Comparing distance to the site's neighbours, density of states near the Fermi level and substitution energy across point defects in crystals that contain tantalum

In this example we look at 13 point defects in crystals that contain tantalum. For each of them the table gives the distance to the site's neighbours, density of states near the Fermi level and substitution energy, all calculated with PBEsol using VASP.

| crystal | crystal structure | defect | mean distance to neighbours (Å) | DOS within 0.4 eV of the Fermi level (states/eV per atom) | substitution energy (eV) |
|---|---|---|---|---|---|
| TaRu | R-3m | Nb-doped, cell of 32 atoms | 2.821 | 1.11 | 0.129 |
| TiTaMo2 | Heusler | Mg-doped, cell of 32 atoms | 2.768 | 1.04 | 1.733 |
| TaCo3Ni3Mo | Amm2 | V-doped, cell of 32 atoms | 2.498 | 0.81 | 0.469 |
| TaAl3 | Cmmm | Nb-doped, cell of 36 atoms | 2.841 | 0.49 | -0.257 |
| TiTaAl4 | Amm2 | Ga-doped, cell of 36 atoms | 2.797 | 0.43 | -0.066 |
| TaWN2 | P-6m2 | P-doped, cell of 36 atoms | 2.337 | 0.39 | 2.115 |
| TaNbC2 | P4/mmm | Cr-doped, cell of 32 atoms | 2.164 | 0.37 | 1.944 |
| TiTaAl6 | Cmmm | Mg-doped, cell of 32 atoms | 2.880 | 0.30 | 2.113 |
| TaMoN | P4/nmm | C-doped, cell of 24 atoms | 2.179 | 0.28 | 1.226 |
| HfTaC2 | R-3m | Zr-doped, cell of 28 atoms | 2.303 | 0.27 | -0.408 |
| TaNb2N3 | P-6m2 | V-doped, cell of 24 atoms | 2.174 | 0.12 | 0.234 |
| TaN | P-62m | Nb-doped, cell of 36 atoms | 2.046 | 0.11 | -0.038 |
| Ba2LaTaCu2O8 | P4/mmm | Ga-doped, cell of 28 atoms | 1.951 | 0.10 | -2.552 |

If we sort the table by density of states near the Fermi level, Nb-doped TaRu comes out on top with 1.11 states/eV per atom, and Ga-doped Ba2LaTaCu2O8 sits at the bottom with 0.10 states/eV per atom. As a rule of thumb for this table, a higher density of states near the Fermi level mostly comes with a larger distance to the site's neighbours, even if not every pair of crystals follows it. We should not expect the rule to hold for every pair. For V-doped TaCo3Ni3Mo and Mg-doped TiTaAl6, the density of states near the Fermi level values are 0.81 states/eV per atom and 0.30 states/eV per atom, so V-doped TaCo3Ni3Mo has the higher one, but the distance to the site's neighbours values are 2.498 Å and 2.880 Å, and the distance to the site's neighbours of V-doped TaCo3Ni3Mo is smaller. If we separate the crystals that contain molybdenum from the others, we find a mean density of states near the Fermi level of 0.71 states/eV per atom for these 3 and 0.37 states/eV per atom for the remaining ones. The defects considered are neutral, and each energy is given for atoms that are exchanged with the pure elements.